## Table of outward shift of the neighbours, maximum shift of a host atom and gap between filled and empty levels for point defects in crystals that contain aluminium

Here I have collected outward shift of the neighbours, maximum shift of a host atom and gap between filled and empty levels for 15 point defects in crystals that contain aluminium. All values were calculated with r2SCAN+D3(BJ)-ATM, using the unnamed plane-wave code.

| crystal | crystal structure | defect | mean outward shift of neighbours (Å) | max. shift of a host atom (Å) | gap between filled and empty levels (eV) |
|---|---|---|---|---|---|
| Al2InP3 | P3m1 | P vacancy (next to 3 Al and 1 In), −2.4% biaxial strain in the (0001) plane, cell of 23 atoms | -0.179 | 0.8 | 0.000 |
| AlGaB4N6 | Cm | N vacancy (site 4 of 6), cell of 35 atoms | 0.177 | 0.6 | 0.344 |
| AlGa2InO6 | R3 | O vacancy (site 1 of 2), cell of 39 atoms | -0.086 | 0.5 | 2.635 |
| AlIn3Sb3N | R3m | Al-on-Sb antisite, +1.2% biaxial strain in the (0001) plane, cell of 32 atoms | -0.107 | 0.4 | 0.000 |
| ScZnAlO4 | R3m | O vacancy (next to 3 Sc and 1 Zn), −3% biaxial strain in the (0001) plane, cell of 27 atoms | -0.088 | 0.4 | 2.453 |
| AlInO3 | R3c | Al vacancy, cell of 39 atoms | 0.183 | 0.4 | 0.031 |
| Al3GaO6 | Cm | O vacancy (site 5 of 6), cell of 39 atoms | -0.050 | 0.2 | 3.138 |
| AlN | wurtzite | Al vacancy, cell of 35 atoms | 0.177 | 0.2 | 0.611 |
| AlIn3P4 | P-43m | In-on-Al antisite, cell of 32 atoms | 0.150 | 0.1 | 1.665 |
| AlGaInAs3 | Cm | In-on-Al antisite (site 2 of 2), cell of 36 atoms | 0.137 | 0.1 | 1.050 |
| Al4CdP4Se | R3m | P-on-Al antisite (site 1 of 4), cell of 40 atoms | -0.026 | 0.1 | 0.000 |
| Al2O3 | R3m | O vacancy (site 1 of 3), cell of 34 atoms | -0.122 | 0.1 | 3.965 |
| GaAlN2 | P-4m2 | N vacancy (next to 2 Al and 2 Ga), cell of 31 atoms | -0.035 | 0.1 | 0.000 |
| Sc3AlN4 | R-3m | N vacancy (next to 6 Sc), cell of 31 atoms | 0.057 | 0.1 | 0.000 |
| AlP | wurtzite | P-on-Al antisite, cell of 48 atoms | 0.037 | 0.1 | 0.868 |

There is no clear link between maximum shift of a host atom and outward shift of the neighbours in this set. The outward shift of the neighbours is largest for the Al vacancy in AlInO3, with 0.183 Å, and smallest for the P vacancy in Al2InP3, with -0.179 Å.